Below are c-axis phonon-limited resistivity at 300 K, basal-plane Drude plasma energy and longitudinal speed of sound for 9 crystals of three elements. All numbers come from PBEsol calculations run in the unnamed code.

| crystal | structure | c-axis phonon-limited resistivity at 300 K (μΩ cm) | basal-plane Drude plasma energy (eV) | longitudinal speed of sound (km/s) |
|---|---|---|---|---|
| TaAl3Rh2 | P4mm | 56 | 2.72 | 5.56 |
| TiAlIr | I4mm | 35 | 2.99 | 5.31 |
| Hf2Al3Pd | R-3m | 26 | 3.36 | 5.31 |
| TaWGe4 | P4/mmm | 36 | 4.57 | 5.55 |
| TiNbC2 | P-3m1 | 50 | 4.88 | 8.80 |
| PdPtTe4 | P-3m1 | 21 | 5.40 | 3.45 |
| Ta2AlCu | P4/mmm | 57 | 5.54 | 4.75 |
| In2AuPd2 | P3m1 | 21 | 7.06 | 3.77 |
| Ag2AuPd | P-6m2 | 3 | 7.50 | 3.95 |

Of all entries, TiNbC2 has the highest longitudinal speed of sound (8.80 km/s) and PdPtTe4 the lowest (3.45 km/s). A higher longitudinal speed of sound tends to come with a higher c-axis phonon-limited resistivity at 300 K in this set.

Compare TaWGe4 with Ta2AlCu. The longitudinal speed of sound of TaWGe4 is 5.55 km/s, that of Ta2AlCu 4.75 km/s, and yet the c-axis phonon-limited resistivity at 300 K of TaWGe4 (36 μΩ cm) is lower than that of Ta2AlCu (57 μΩ cm). Averaged over the 4 crystals that contain palladium, the longitudinal speed of sound is 4.12 km/s, against 5.99 km/s for the rest.